Values of outward shift of the neighbours, density of states near the Fermi level and maximum shift of a host atom for point defects in crystals that contain gold

The outward shift of the neighbours, density of states near the Fermi level and maximum shift of a host atom shown here for 11 point defects in crystals that contain gold come from PBE calculations run in VASP 6.6.1.

| crystal | crystal structure | defect | mean outward shift of neighbours (Å) | DOS within 0.4 eV of the Fermi level (states/eV per atom) | max. shift of a host atom (Å) |
|---|---|---|---|---|---|
| InAu2SnSb2 | R3m | Sb vacancy (10-fold site), cell of 23 atoms | −0.09 | 0.436 | 0.20 |
| Mg5Au | R32 | Mg vacancy (next to 2 Au and 10 Mg), cell of 23 atoms | −0.05 | 0.374 | 0.23 |
| Li2Cd4AgAu | R3m | Cd vacancy (next to 1 Ag, 1 Au and 6 Li), cell of 31 atoms | −0.19 | 0.304 | 0.28 |
| AgAuPd6Sn4 | P-3m1 | Sn vacancy (next to 3 Au and 8 Pd), cell of 35 atoms | −0.01 | 0.433 | 0.73 |
| MgAu | CsCl type | Mg vacancy, cell of 31 atoms | −0.02 | 0.283 | 0.05 |
| InAu2BiSb2 | R3m | Au vacancy (8-fold site), cell of 23 atoms | −0.18 | 0.455 | 0.49 |
| InAuPd3Sn | P3m1 | Pd vacancy (next to 3 Au, 2 In, 3 Pd and 3 Sn), cell of 35 atoms | −0.07 | 0.398 | 0.15 |
| InCuAu2 | P4/mmm | Cu vacancy, +1% biaxial strain in the (001) plane, cell of 31 atoms | 0.00 | 0.305 | 0.15 |
| AuSn | NiAs type | Sn vacancy, cell of 31 atoms | 0.04 | 0.387 | 0.13 |
| LiZn2Au | Heusler | Au-on-Zn antisite, cell of 32 atoms | 0.04 | 0.264 | 0.10 |
| GaAuO2 | P6_3/mmc | Ga-on-Au antisite, cell of 32 atoms | 0.04 | 0.047 | 0.04 |

The maximum shift of a host atom and the density of states near the Fermi level mostly move together, so a larger maximum shift of a host atom usually means a higher density of states near the Fermi level. Compare the Cd vacancy in Li2Cd4AgAu with the Pd vacancy in InAuPd3Sn. Although the maximum shift of a host atom of the Cd vacancy in Li2Cd4AgAu is larger (0.28 Å against 0.15 Å), its density of states near the Fermi level is lower, at 0.304 states/eV per atom against 0.398 states/eV per atom. The 4 crystals that contain tin have a mean density of states near the Fermi level of 0.413 states/eV per atom, the others one of 0.290 states/eV per atom.